## Crystals that contain strontium: calculated band gap and mean nearest-neighbour distance

For 11 crystals that contain strontium, the following table gives the band gap and mean nearest-neighbour distance. These values come from calculations with PBE, carried out in SIESTA.

| crystal | structure | band gap (eV) | mean nearest-neighbour distance (Å) |
|---|---|---|---|
| SrZr2PbO6 | P4/mmm | 2.99 | 2.259 |
| Sr2CaMoO6 | I4/m | 2.18 | 2.105 |
| Sr2CaMoO6 | Fm-3m | 1.95 | 2.158 |
| BaSrTi2O6 | P4mm | 1.77 | 2.092 |
| Sr2TaInN4 | C2/m | 0.51 | 2.296 |
| Sr3BiN | Pm-3m | 0.24 | 2.844 |
| BaSrRu2O6 | Fm-3m | 0.00 | 2.172 |
| SrLi2Ga | R-3m | 0.00 | 2.863 |
| SrCaPBr | P4/mmm | 0.00 | 3.017 |
| BaSrPt10 | P6/mmm | 0.00 | 2.791 |
| SrAg2 | Imma | 0.00 | 2.982 |

On the whole, the band gap and the mean nearest-neighbour distance move in opposite directions: where the band gap is larger, the mean nearest-neighbour distance is mostly smaller, with some exceptions. SrZr2PbO6 and BaSrTi2O6 run against this tendency. SrZr2PbO6 has the larger band gap (2.99 eV against 1.77 eV), while its mean nearest-neighbour distance of 2.259 Å is larger than the 2.092 Å of BaSrTi2O6.

It should be kept in mind that such calculations say nothing about whether every one of these crystals can be made. Some of them are known only on paper.